This table holds density of states near the Fermi level and work function for 7 films with (110) faces. The calculations used r2SCAN as implemented in VASP. The relaxed structures come from PBEsol.

| crystal | crystal structure | film | DOS within 0.2 eV of the Fermi level (states/eV per atom) | work function (eV) |
|---|---|---|---|---|
| MnFe2Ni3(110) | Pmmm | 6.1 Å | 0.78 | 4.8 |
| Ta(110) | bcc | 13.9 Å | 1.19 | 4.9 |
| LuH2(110) | fluorite | 7.0 Å | 0.23 | 1.7 |
| AuSn(110) | – | 15 Å, Sn at the surface | 0.43 | 4.4 |
| MnFeNi2(110) | Pmmm | 8.1 Å | 0.64 | 4.7 |
| MnAl2Cu(110) | P4/mmm | 7.9 Å | 0.41 | 4.7 |
| RaMo2(110) | – | 11 Å, Mo at the surface | 0.69 | 3.6 |

The work function and the density of states near the Fermi level mostly go together: a larger work function usually means a higher density of states near the Fermi level. MnAl2Cu(110) is an exception. Its work function is larger than that of RaMo2(110) (4.7 eV against 3.6 eV), but its density of states near the Fermi level is lower (0.41 states/eV per atom against 0.69 states/eV per atom). The density of states near the Fermi level is highest for Ta(110), with 1.19 states/eV per atom, and lowest for LuH2(110), with 0.23 states/eV per atom.